The following table summarizes calculated band gap and mean nearest-neighbour distance for 15 single layers that contain sulfur. The calculations employed r2SCAN as implemented in VASP.

```
crystal      band gap (eV)  mean nearest-neighbour distance (Å)
Zr2Pt2SeS7            1.21                               2.4374
ReWSe2S2              0.00                               2.4287
ScGeBiS4              1.48                               2.6453
Bi3SbS4O2             2.18                               2.3461
TiSnSe2S2             0.00                               2.5393
W3MoSe2S6             1.76                               2.4265
Pt3Te3SeS2            0.61                               2.5009
Ta3NbC2S4             0.00                               2.3306
WTeS                  1.26                               2.5277
AlGaIn2SeS3           2.44                               2.3664
ZrSnTeS3              0.00                               2.5904
ZrReS4                0.00                               2.4264
ReWS4                 0.00                               2.3879
FeS                   0.00                               2.1516
Sn3TeSe4S             0.40                               2.6970
```

Of all entries, Sn3TeSe4S shows the largest mean nearest-neighbour distance, 2.6970 Å, whereas the mean nearest-neighbour distance of FeS, 2.1516 Å, is the smallest. The present results reveal no clear association between band gap and mean nearest-neighbour distance.